This table summarises the band gaps of 7 crystals with the cubic perovskite structure. The values are not measured but were calculated with rSCAN in VASP. The geometries were not optimised in this step, having previously been relaxed with PBEsol. Of the quantities listed, only the mean atomic mass is independent of the calculations, since it is fixed by the formula.

| crystal | mean atomic mass (u) | band gap (eV) |
|---|---|---|
| SrRuO3 | 47 | 0.000 |
| SnPbO3 | 75 | 2.215 |
| KCdF3 | 42 | 3.771 |
| BaSnO3 | 61 | 1.492 |
| KMnF3 | 30 | 2.287 |
| SrVO3 | 37 | 0.000 |
| EuTiO3 | 50 | 0.000 |

No clear relation between the mean atomic mass and the band gap is evident in this table.